The following table holds calculated mean nearest-neighbour distance and in-plane Young's modulus for 12 sheets that contain chlorine. We run all calculations with PET-OMat-S in UPET.

| crystal | mean nearest-neighbour distance (Å) | in-plane Young's modulus (N/m) |
|---|---|---|
| Ti2BrN2Cl | 2.248 | 109.9 |
| Hf2BrN2Cl | 2.359 | 129.1 |
| GaCl3 | 2.400 | 27.7 |
| CoCl2 | 2.441 | 32.5 |
| FeCl2 | 2.467 | 33.5 |
| ZnCl2 | 2.491 | 29.6 |
| MgCl2 | 2.526 | 35.9 |
| ZnCdCl4 | 2.526 | 26.3 |
| CaZnCl4 | 2.547 | 25.4 |
| CdCl2 | 2.678 | 23.9 |
| YTeCl | 2.904 | 31.9 |
| PbCl2 | 2.943 | 15.9 |

The table places PbCl2 at one end of the mean nearest-neighbour distance range, with 2.943 Å, and Ti2BrN2Cl at the other, with 2.248 Å. Crystals with a larger mean nearest-neighbour distance mostly have a lower in-plane Young's modulus. One departure is seen for MgCl2, whose mean nearest-neighbour distance of 2.526 Å is larger than the 2.400 Å of GaCl3, while its in-plane Young's modulus of 35.9 N/m is higher than the 27.7 N/m of GaCl3.